# Crystals that contain silicon: c-axis product of resistivity and mean free path, c-axis Drude plasma energy and density of states near the Fermi level

The data set covers 12 crystals that contain silicon. Their c-axis product of resistivity and mean free path, c-axis Drude plasma energy and density of states near the Fermi level are computed values, from r2SCAN calculations run in the unnamed code. Before these calculations, all geometries had been optimised using PBEsol. The column giving mean atomic mass is obtained from each formula and is not an outcome of the calculations.

| crystal | structure | c-axis product of resistivity and mean free path (×10⁻¹⁶ Ω m²) | c-axis Drude plasma energy (eV) | DOS within 0.2 eV of the Fermi level (states/eV per atom) | mean atomic mass (u) |
|---|---|---|---|---|---|
| CdCuSi | P6_3/mmc | 6.297 | 9.5 | 0.36 | 68.01 |
| TaSiB2 | R-3m | 6.440 | 7.4 | 0.46 | 57.66 |
| PdSiGe | P4/nmm | 7.257 | 8.3 | 0.45 | 69.05 |
| TaSiC2 | R-3m | 9.066 | 6.4 | 0.24 | 58.26 |
| MoSiC2 | P-4m2 | 9.201 | 4.9 | 0.66 | 37.01 |
| CoNiSi2 | P4/mmm | 11.175 | 5.0 | 0.47 | 43.45 |
| TaSiGe2 | R-3m | 12.144 | 5.8 | 0.38 | 88.57 |
| NbSiC2 | P-4m2 | 12.820 | 3.9 | 0.65 | 36.25 |
| LaSiGe | P6_3/mmc | 13.269 | 4.8 | 0.68 | 79.88 |
| TaSiC2 | P-4m2 | 14.955 | 3.8 | 0.50 | 58.26 |
| TiPdSi | P4/nmm | 23.045 | 3.0 | 0.67 | 60.79 |
| CoRuSi2 | P4/mmm | 30.907 | 3.3 | 0.42 | 54.04 |

- Across the set, c-axis Drude plasma energy ranges from 3.0 eV for TiPdSi to 9.5 eV for CdCuSi.
- Sorting the table by c-axis product of resistivity and mean free path shows that the c-axis Drude plasma energy is mostly lower where the c-axis product of resistivity and mean free path is larger, though not in every case.
- One counter-example is TaSiGe2, whose c-axis product of resistivity and mean free path of 12.144 ×10⁻¹⁶ Ω m² is larger than the 9.201 ×10⁻¹⁶ Ω m² of MoSiC2. Even so, its c-axis Drude plasma energy is higher, at 5.8 eV compared with 4.9 eV.